# The density and band gap of crystals that contain cadmium

Here we report calculated density and band gap for 12 crystals that contain cadmium. All values come from revPBE+D3(BJ) calculations run in CP2K.

| crystal | density (g/cm³) | band gap (eV) |
|---|---|---|
| CdHgTeSe (Pmm2) | 6.813 | 0.000 |
| CdS (rock salt) | 6.091 | 0.320 |
| ZnCdTe2 (I-42d) | 5.823 | 1.071 |
| ZnCdTe2 (R3m) | 5.814 | 0.838 |
| Cd2TeSe (P-4m2) | 5.744 | 0.601 |
| Cd4Te2SeS (Pm) | 5.617 | 0.235 |
| Cd2SeS (P-4m2) | 5.239 | 0.907 |
| Cd2SeS (P3m1) | 5.196 | 0.854 |
| Cd4SeS3 (P-43m) | 5.032 | 1.065 |
| MgCdTe2 (I-42d) | 4.849 | 1.660 |
| Ca5CdO6 (P2/m) | 4.119 | 3.069 |
| KCdCO3F (P-6m2) | 3.761 | 1.920 |

Broadly, where the band gap is larger, the density is lower. Compare ZnCdTe2 (I-42d) and Cd4Te2SeS. ZnCdTe2 (I-42d) has the larger band gap, 1.071 eV against 0.235 eV, yet the density of ZnCdTe2 (I-42d), at 5.823 g/cm³, is higher than the 5.617 g/cm³ of Cd4Te2SeS.

It should be kept in mind that calculations like these do not show whether each of these crystals can be made, and some have so far existed only on paper.